# Results for films that contain copper: ionisation energy, electron affinity and band gap

The table below lists the ionisation energy, electron affinity and band gap of 17 films that contain copper, as calculated with HSE06 in VASP. These calculations start from structures relaxed in a preceding step with r2SCAN.

| crystal | crystal structure | film | ionisation energy (eV) | electron affinity (eV) | band gap (eV) |
|---|---|---|---|---|---|
| CuPN2(110) | I-42d | 9.3 Å | 6.575 | 3.6 | 3.00 |
| CuCl(110) | zinc blende | 7.5 Å | 6.496 | 3.2 | 3.31 |
| GaCuSe2(110) | I-42d | 5.9 Å | 6.047 | 4.5 | 1.58 |
| CuSiAsS(11-20) | R3m | 7.5 Å | 5.804 | 4.5 | 1.26 |
| Cu2SiSe3(010) | Cc | 17.4 Å | 5.744 | 4.6 | 1.18 |
| CuBr(110) | zinc blende | 4.0 Å | 5.729 | 2.7 | 2.98 |
| InCuSe2(110) | I-42d | 8.2 Å | 5.688 | 4.1 | 1.59 |
| CuAgS(010) | Cmcm | 6.7 Å | 5.645 | 4.1 | 1.50 |
| InCd2CuS4(100) | I-42m | 14.1 Å | 5.630 | 3.9 | 1.75 |
| CuI(110) | zinc blende | 10.5 Å | 5.601 | 2.7 | 2.93 |
| Cu2O(111) | Pn-3m | 12.2 Å | 5.571 | 3.8 | 1.81 |
| Al2CuAsSe2(100) | I-4m2 | 3.9 Å | 5.409 | 3.6 | 1.82 |
| TlCuSe2(110) | I-42d | 4.1 Å | 5.391 | 4.5 | 0.92 |
| Cu2S(001) | P4_32_12 | 5.2 Å | 5.294 | 3.1 | 2.24 |
| CuBiSeO(100) | P4/nmm | 9.7 Å | 4.725 | 4.0 | 0.71 |
| LaCuO2(11-20) | R-3m | 5.7 Å | 4.332 | 1.3 | 3.01 |
| SrCuSb(11-20) | P6_3/mmc | 4.5 Å | 4.244 | 2.5 | 1.73 |

For most pairs of crystals in the table, the one whose band gap is larger has the smaller electron affinity. Not every pair fits the tendency. The band gap of CuPN2(110) (3.00 eV) is larger than that of SrCuSb(11-20) (1.73 eV), but the electron affinity of CuPN2(110), 3.6 eV, is larger than the 2.5 eV found for SrCuSb(11-20).